The following table gives change in volume per atom and distance to the site's neighbours for 14 point defects in crystals that contain manganese. These are calculated values, obtained with the unnamed plane-wave code at the PBEsol level.

```
crystal      crystal structure                                                             defect  change in volume (%)  mean distance to neighbours (Å)
MnHO2                   P2_1/c                                         Cl-doped, cell of 32 atoms                  7.88                             1.84
Mn2CrTe3                  C2/m                                         In-doped, cell of 24 atoms                  5.05                             2.98
Sr3MnN3                 P6_3/m                                          S-doped, cell of 28 atoms                  3.90                             2.13
Rb2MnCl6                 Fm-3m                                          I-doped, cell of 36 atoms                  2.50                             2.64
MnFe2Co                   P4mm                                                             25% Ti                  1.93                             2.47
MnFe2Ni6Pt3               Pmm2                                                           16.7% Li                  0.37                             2.59
MnFePdSi                 F-43m                                                             25% Pt                  0.32                             2.53
Ba2Mn2Bi2O            P6_3/mmc                                                           8.33% Ga                 −0.08                             1.99
MnNi3               Cu3Au type                                         Co-doped, cell of 32 atoms                 −0.16                             2.47
MnH4Cl2O2                 C2/m                                         Cr-doped, cell of 36 atoms                 −0.40                             2.00
LaMnSi2                   Cmcm  Ce-doped, −1% biaxial strain in the (010) plane, cell of 32 atoms                 −0.57                             3.13
Mn2Ge                 P6_3/mmc                                         Si-doped, cell of 36 atoms                 −0.61                             2.52
ThMnSe3                   Cmcm                                                            5.56% P                 −2.74                             2.72
MnCdTe2                     Cm                                          P-doped, cell of 32 atoms                 −3.03                             2.39
```

At the top of the range for distance to the site's neighbours is Ce-doped LaMnSi2, with 3.13 Å. At the bottom is Cl-doped MnHO2, with 1.84 Å. No clear trend links distance to the site's neighbours with change in volume per atom across these crystals. Averaged over the 3 crystals that contain oxygen, the distance to the site's neighbours is 1.94 Å. For the others the mean is 2.60 Å.